The table lists the elastic constant C13, elastic constant C33, Debye temperature and elastic constant C12 of 12 crystals that contain tantalum, calculated with PET-OMat-S in UPET.

| crystal | structure | C13 (GPa) | C33 (GPa) | elastic Debye temperature (K) | C12 (GPa) |
|---|---|---|---|---|---|
| TaSe4 | P4/mcc | 12.20 | 134.83 | 238 | 35.00 |
| Ta2V2Si4As3P | I4mm | 86.86 | 313.36 | 506 | 45.17 |
| TaCrN2 | P-6m2 | 90.40 | 718.10 | 608 | 161.80 |
| Li2TaAsO6 | R3 | 102.73 | 318.00 | 671 | 45.10 |
| Ta2Pt | I4/mcm | 110.82 | 510.52 | 300 | 198.99 |
| Ta2Cu | P4/mmm | 136.61 | 209.67 | 217 | 153.80 |
| Ta3AlRu2 | P4/mmm | 142.15 | 233.70 | 326 | 112.88 |
| Ta2Nb | P-3m1 | 158.16 | 218.92 | 190 | 162.94 |
| Ta2WMo3 | P4/mmm | 162.13 | 391.19 | 328 | 163.45 |
| Ta5NbN6 | P-62m | 173.31 | 637.20 | 538 | 217.79 |
| Ta2CrMoN4 | P3m1 | 183.03 | 298.33 | 259 | 190.61 |
| HfTa2N3 | P-6m2 | 235.66 | 558.62 | 464 | 158.17 |

There is a general tendency for the Debye temperature to be higher where the elastic constant C33 is higher. Compare Ta2Pt (elastic constant C33 510.52 GPa, Debye temperature 300 K) with Ta2V2Si4As3P (elastic constant C33 313.36 GPa, Debye temperature 506 K). The elastic constant C33 is higher for Ta2Pt, but the Debye temperature is lower, contrary to the tendency. Another exception is HfTa2N3. Its elastic constant C33 of 558.62 GPa is higher than the 318.00 GPa of Li2TaAsO6, yet its Debye temperature, 464 K, is lower than that of Li2TaAsO6 (671 K). The Debye temperature is highest for Li2TaAsO6 (671 K) and lowest for Ta2Nb (190 K).